### Crystals that contain beryllium: density and volume per atom

Values of density and volume per atom for 8 crystals that contain beryllium are given below. They were calculated with VASP at the PBE level.

```json
[
  {"crystal": "BePd3O4", "structure": "P4/mmm", "density (g/cm³)": 7.09, "volume per atom (Å³)": 11.48},
  {"crystal": "Be2P", "structure": "R3m", "density (g/cm³)": 2.15, "volume per atom (Å³)": 12.63},
  {"crystal": "Be3TeO2", "structure": "P4mm", "density (g/cm³)": 3.80, "volume per atom (Å³)": 13.59},
  {"crystal": "Be2Hg", "structure": "R3m", "density (g/cm³)": 8.58, "volume per atom (Å³)": 14.11},
  {"crystal": "Be2Sb", "structure": "Immm", "density (g/cm³)": 4.66, "volume per atom (Å³)": 16.61},
  {"crystal": "Be3Te2S", "structure": "C2/m", "density (g/cm³)": 4.19, "volume per atom (Å³)": 20.76},
  {"crystal": "CsBe3Ag", "structure": "Pm-3m", "density (g/cm³)": 4.27, "volume per atom (Å³)": 20.83},
  {"crystal": "Be2Br3", "structure": "Cm", "density (g/cm³)": 3.92, "volume per atom (Å³)": 21.85}
]
```

- Of all crystals listed, Be2Br3 has the largest volume per atom (21.85 Å³) and BePd3O4 the smallest (11.48 Å³).
- In this table the density and the volume per atom show no clear relation.
- The relation used here is simple. Density is the mean atomic mass in u divided by the volume per atom in Å³, times 1.6605 for g/cm³.